Using UPET 0.3.1 at the PET-MAD-S 1.6 level, we calculated the substitution energy and change in volume per atom of 7 silver-doped crystals that contain cadmium. The results are tabulated below.

| crystal | crystal structure | defect | substitution energy (eV) | change in volume (%) |
|---|---|---|---|---|
| Zn4Cd2SeS5 | P3m1 | Ag-doped, cell of 36 atoms | 1.53 | −0.76 |
| CdSnP2 | R3m | Ag-doped, cell of 28 atoms | 1.06 | −1.17 |
| InCdSbS | R3m | Ag-doped, cell of 28 atoms | 0.90 | −0.93 |
| GaCd2CuS4 | I-42m | Ag-doped, cell of 40 atoms | 0.18 | 1.42 |
| Li2CdAu | Heusler | Ag-doped, cell of 32 atoms | 0.18 | −0.52 |
| Nb2Cd3P4 | P-43m | Ag-doped, cell of 36 atoms | 0.05 | −0.57 |
| Cd | hcp | Ag-doped, cell of 36 atoms | −0.08 | −1.23 |

The substitution energy ranges from −0.08 eV for Ag-doped Cd to 1.53 eV for Ag-doped Zn4Cd2SeS5. The substitution energy does not appear to follow the change in volume per atom in any consistent way here. The mean substitution energy is 0.87 eV among the 3 crystals that contain sulfur and 0.30 eV among the rest. Only neutral defects are considered, and atoms added or removed are exchanged with the pure elements.